A table of calculated volume per atom and density for crystals of three elements

The table lists the volume per atom and density of 11 crystals of three elements, calculated with PBEsol in the unnamed code. The mean atomic mass was not a result of the calculations but followed from the chemical formula.

| crystal | structure | volume per atom (Å³) | mean atomic mass (u) | density (g/cm³) |
|---|---|---|---|---|
| LiH2N | Fddd | 7.72 | 5.7 | 1.235 |
| Mg3TeO6 | R-3 | 11.11 | 29.7 | 4.432 |
| Al5Cu4Ag | Cm | 14.31 | 49.7 | 5.768 |
| Ni5SiAs | P4/mmm | 11.48 | 56.6 | 8.194 |
| TiZn2Ge | P4/mmm | 14.42 | 62.8 | 7.232 |
| Ru3MoSi4 | P-6m2 | 13.42 | 63.9 | 7.909 |
| Fe2CoPd | P4/mmm | 12.11 | 69.3 | 9.496 |
| MnCu4Sn | R3m | 13.48 | 71.3 | 8.786 |
| Ba3Tl2O6 | I4/mmm | 18.09 | 83.3 | 7.652 |
| HfVMn2 | Heusler | 13.25 | 84.8 | 10.627 |
| LaCuSn | P6_3/mmc | 24.08 | 107.1 | 7.383 |

A higher mean atomic mass was, as a rule, accompanied by a higher density. Against this tendency, the mean atomic mass of LaCuSn (107.1 u) exceeded that of Fe2CoPd (69.3 u), while the density of LaCuSn, at 7.383 g/cm³, was lower than that of Fe2CoPd, at 9.496 g/cm³. Although its atoms were heavier, LaCuSn was the less dense of the two, because they took up more room (24.08 Å³ per atom against 12.11 Å³ for Fe2CoPd). Since density is the mean atomic mass divided by the volume per atom, this accounted for the difference. Among these crystals, the density was highest for HfVMn2, with 10.627 g/cm³, and lowest for LiH2N, with 1.235 g/cm³.